For 7 crystals of space group P-6 that contain germanium we collect here the densities of states near the Fermi level, obtained from calculations with r2SCAN in VASP 6.6.1. Before these calculations, all structures were relaxed with PBEsol. The mean atomic mass is included for reference. It comes from the formula, not from the calculations.

```
crystal      DOS within 0.2 eV of the Fermi level (states/eV per atom)  mean atomic mass (u)
TaIr6SiGe                                                         0.63                 159.4
Hf3Co3SiGe2                                                       0.48                  98.4
Hf3Co3Si2Ge                                                       0.49                  93.5
Pd6Si2Ge                                                          0.22                  85.3
Ni3Pd3Si2Ge                                                       0.23                  69.3
Zr3Co3SiGe2                                                       0.41                  69.3
Ti3Co3SiGe2                                                       0.70                  54.9
```

- In this set, no crystal exceeds Ti3Co3SiGe2 in density of states near the Fermi level (0.70 states/eV per atom), and none falls below Pd6Si2Ge (0.22 states/eV per atom).
- The density of states near the Fermi level does not follow the mean atomic mass in any recognisable way across this set.
- Along Ti3Co3SiGe2 0.70 states/eV per atom, Zr3Co3SiGe2 0.41 states/eV per atom, Hf3Co3SiGe2 0.48 states/eV per atom, in which one element descends its group of the periodic table, the density of states near the Fermi level moves up and down rather than in one direction.
- The 4 crystals that contain cobalt have a mean density of states near the Fermi level of 0.52 states/eV per atom, the others one of 0.36 states/eV per atom.

It should be kept in mind that some of these crystals exist only on paper. The calculations do not show whether each of them can actually be made.